The values in the table were obtained from HSE06@PBE calculations in GPAW 26.7.0 and cover the band gaps of 20 crystals that contain bismuth. Before these calculations, the structures were relaxed with r2SCAN+D3(BJ). No calculation was needed for the mean atomic mass, which followed from the formula.

| crystal | structure | mean atomic mass (u) | band gap (eV) |
|---|---|---|---|
| BiF5 | P6_3/mmc | 50.7 | 4.13 |
| Bi2SeSCl2 | Pmc2_1 | 100.0 | 2.49 |
| Bi4Se3SCl4 | Pm | 103.9 | 2.41 |
| BiSBr | Pnma | 107.0 | 2.63 |
| Bi2S2ICl | Pmn2_1 | 107.4 | 2.57 |
| BiSeCl | Pnma | 107.8 | 2.34 |
| BiSbS2I2 | Pmn2_1 | 108.1 | 2.27 |
| BiBr3 | P6_322 | 112.2 | 2.56 |
| BiSbSe3 | Cm | 113.5 | 0.54 |
| Bi3SbTeSe3S2 | Cm | 117.7 | 0.61 |
| BiSeBr | Pnma | 122.6 | 2.15 |
| Bi2Se2ICl | Pmn2_1 | 123.0 | 2.16 |
| BiTeCl | P6_3mc | 124.0 | 1.74 |
| Bi2Se3 | Pnma | 131.0 | 1.52 |
| Bi2Sb2Te5Se | R3m | 137.8 | 0.59 |
| GaBi5Te5Se4 | P3m1 | 137.9 | 0.54 |
| BiSbTe3 | P2/m | 142.7 | 0.58 |
| BiBr | C2/m | 144.4 | 1.01 |
| BiTe2 | C2/m | 154.7 | 0.71 |
| Bi2Te3 | R-3m | 160.2 | 0.76 |

With a mean atomic mass of 112.2 u for BiBr3 and 113.5 u for BiSbSe3, the two crystals were close in mean atomic mass, yet their band gap came out clearly apart, at 2.56 eV and 0.54 eV. A higher mean atomic mass tended to go with a smaller band gap in this set. BiBr did not follow this tendency. Its mean atomic mass was higher than that of BiSbSe3 (144.4 u against 113.5 u), yet its band gap was larger, at 1.01 eV against 0.54 eV. A further deviation appeared when Bi2Se3 was compared with Bi3SbTeSe3S2. The band gap of Bi2Se3 came out larger (1.52 eV against 0.61 eV), although Bi2Se3 had the higher mean atomic mass (131.0 u against 117.7 u). We compared the 7 crystals that contain tellurium with the rest: their mean band gap was 0.79 eV, compared with 2.21 eV for the others.